Take 17 crystals of space group P3m1 that contain tin. Their mean nearest-neighbour distance and density were worked out with PBEsol in GPAW, and that is what the table shows. Unlike the other columns, the mean atomic mass follows from the formula alone.

```json
[
  {"crystal": "AgAu6Sn5", "mean nearest-neighbour distance (Å)": 2.86, "mean atomic mass (u)": 156.94, "density (g/cm³)": 12.35},
  {"crystal": "HgSnS2", "mean nearest-neighbour distance (Å)": 2.78, "mean atomic mass (u)": 95.86, "density (g/cm³)": 6.08},
  {"crystal": "Ge3Sn5Pb4", "mean nearest-neighbour distance (Å)": 2.76, "mean atomic mass (u)": 136.69, "density (g/cm³)": 6.79},
  {"crystal": "AuPdSnSb", "mean nearest-neighbour distance (Å)": 2.75, "mean atomic mass (u)": 135.97, "density (g/cm³)": 10.60},
  {"crystal": "Cd2Sn2TeS3", "mean nearest-neighbour distance (Å)": 2.65, "mean atomic mass (u)": 85.75, "density (g/cm³)": 4.95},
  {"crystal": "BeSnPbSe3", "mean nearest-neighbour distance (Å)": 2.60, "mean atomic mass (u)": 95.31, "density (g/cm³)": 6.40},
  {"crystal": "CoAuSn2", "mean nearest-neighbour distance (Å)": 2.59, "mean atomic mass (u)": 123.33, "density (g/cm³)": 10.72},
  {"crystal": "SiGeSn2", "mean nearest-neighbour distance (Å)": 2.56, "mean atomic mass (u)": 84.53, "density (g/cm³)": 5.08},
  {"crystal": "Ni4Cu5Sn3", "mean nearest-neighbour distance (Å)": 2.55, "mean atomic mass (u)": 75.72, "density (g/cm³)": 9.57},
  {"crystal": "SiGe6Sn5", "mean nearest-neighbour distance (Å)": 2.55, "mean atomic mass (u)": 88.12, "density (g/cm³)": 5.37},
  {"crystal": "Ge11Sn5", "mean nearest-neighbour distance (Å)": 2.53, "mean atomic mass (u)": 87.03, "density (g/cm³)": 5.47},
  {"crystal": "Co7Au2Sn3", "mean nearest-neighbour distance (Å)": 2.52, "mean atomic mass (u)": 96.88, "density (g/cm³)": 11.33},
  {"crystal": "Si2Ge9Sn", "mean nearest-neighbour distance (Å)": 2.45, "mean atomic mass (u)": 69.05, "density (g/cm³)": 4.93},
  {"crystal": "Ge2SnPb5C4", "mean nearest-neighbour distance (Å)": 2.40, "mean atomic mass (u)": 112.33, "density (g/cm³)": 8.80},
  {"crystal": "Ge5Sn2C", "mean nearest-neighbour distance (Å)": 2.38, "mean atomic mass (u)": 76.57, "density (g/cm³)": 5.59},
  {"crystal": "Si12Sn3C", "mean nearest-neighbour distance (Å)": 2.25, "mean atomic mass (u)": 44.07, "density (g/cm³)": 3.54},
  {"crystal": "VGeSnC", "mean nearest-neighbour distance (Å)": 2.12, "mean atomic mass (u)": 63.57, "density (g/cm³)": 5.97}
]
```

Of all the crystals here, the mean nearest-neighbour distance is largest for AgAu6Sn5 (2.86 Å) and smallest for VGeSnC (2.12 Å). The mean nearest-neighbour distance and the mean atomic mass go the same way on the whole, in that the larger the one, the higher the other, as a rule rather than without fail. The tendency does not hold for every pair. Cd2Sn2TeS3 has the larger mean nearest-neighbour distance (2.65 Å against 2.40 Å for Ge2SnPb5C4), yet its mean atomic mass of 85.75 u is lower than that of Ge2SnPb5C4, at 112.33 u. We see the same kind of exception again with SiGeSn2 and Co7Au2Sn3. Here SiGeSn2 has the larger mean nearest-neighbour distance, 2.56 Å against 2.52 Å for Co7Au2Sn3, so you might expect its mean atomic mass to follow, but the mean atomic mass of SiGeSn2 is lower, at 84.53 u compared with 96.88 u.